## Interlayer binding energy and mean nearest-neighbour distance of sheets that contain tellurium

The following 8 sheets that contain tellurium are listed with their interlayer binding energy and mean nearest-neighbour distance, as calculated with PET-OMat-S+D3(BJ) in the program UPET.

| crystal | form | binding energy of the two layers (J/m²) | mean nearest-neighbour distance (Å) |
|---|---|---|---|
| MnBi2Te4 | parallel, Te over a deeper Te | 0.409 | 2.976 |
| Bi2Te3 | parallel, Te over a deeper Te | 0.385 | 3.095 |
| Sb2Te2Se | parallel, Se over Sb | 0.359 | 2.948 |
| BiSbTeSe2 | parallel, Se over Te | 0.358 | 2.904 |
| InTe | parallel, Te over In | 0.305 | 2.823 |
| ZnSnTe2 | turned 180°, Te over Te | 0.229 | 2.711 |
| Al2TeSe | parallel, Se over Te | 0.180 | 2.553 |
| GaTe | parallel, Te over Te | 0.176 | 2.563 |

The largest mean nearest-neighbour distance in the table belongs to Bi2Te3 (3.095 Å), the smallest to Al2TeSe (2.553 Å). The interlayer binding energy generally follows the mean nearest-neighbour distance. A larger mean nearest-neighbour distance usually comes with a higher interlayer binding energy, though not in every case. The trend does not hold everywhere. Compared with MnBi2Te4, Bi2Te3 has a larger mean nearest-neighbour distance (3.095 Å against 2.976 Å), but its interlayer binding energy is lower (0.385 J/m² against 0.409 J/m²).